### Computed bulk modulus, density, lattice parameter a and transverse speed of sound across crystals of space group Fd-3m that contain oxygen

Calculated bulk modulus, density, lattice parameter a and transverse speed of sound for 13 crystals of space group Fd-3m that contain oxygen (MACE-MPA-0, MACE).

| crystal | bulk modulus (GPa) | density (g/cm³) | a (Å) | transverse speed of sound (km/s) |
|---|---|---|---|---|
| TiO2 | 80.39 | 1.8 | 8.4196 | 2.636 |
| KTe2O6 | 97.29 | 4.5 | 10.5008 | 3.294 |
| CsSe2O6 | 99.68 | 5.1 | 9.9987 | 3.605 |
| In3O4 | 110.24 | 6.5 | 9.4143 | 2.262 |
| Ta2Zn2O7 | 139.47 | 7.3 | 10.3348 | 3.137 |
| Ta2Hg2O7 | 151.01 | 9.7 | 10.6108 | 2.630 |
| Sn2As2O7 | 152.77 | 6.0 | 10.3612 | 3.496 |
| Ta2Cd2O7 | 164.22 | 8.0 | 10.5289 | 3.253 |
| Lu2Zr2O7 | 166.02 | 7.5 | 10.4548 | 3.409 |
| CdNiO2 | 173.55 | 7.4 | 9.0135 | 3.304 |
| Lu2Hf2O7 | 193.39 | 9.7 | 10.3775 | 3.279 |
| Lu2Sn2O7 | 206.16 | 8.4 | 10.3325 | 3.562 |
| Lu2Ge2O7 | 206.43 | 8.3 | 9.8915 | 3.722 |

Lu2Ge2O7 has the highest bulk modulus, at 206.43 GPa. TiO2 has the lowest, at 80.39 GPa. Most crystals with a higher density have a higher bulk modulus too, but the trend is not strict. The trend fails for Ta2Hg2O7 and CdNiO2. Although the density of Ta2Hg2O7 is higher (9.7 g/cm³, against 7.4 g/cm³), its bulk modulus is lower, at 151.01 GPa against 173.55 GPa. The same happens with Ta2Zn2O7 against Sn2As2O7. Ta2Zn2O7 shows the higher density, 7.3 g/cm³ to 6.0 g/cm³, while its bulk modulus of 139.47 GPa is lower than the 152.77 GPa of Sn2As2O7. Moving one element down its group gives Ta2Zn2O7 139.47 GPa, Ta2Cd2O7 164.22 GPa, Ta2Hg2O7 151.01 GPa, with the bulk modulus changing direction along the way.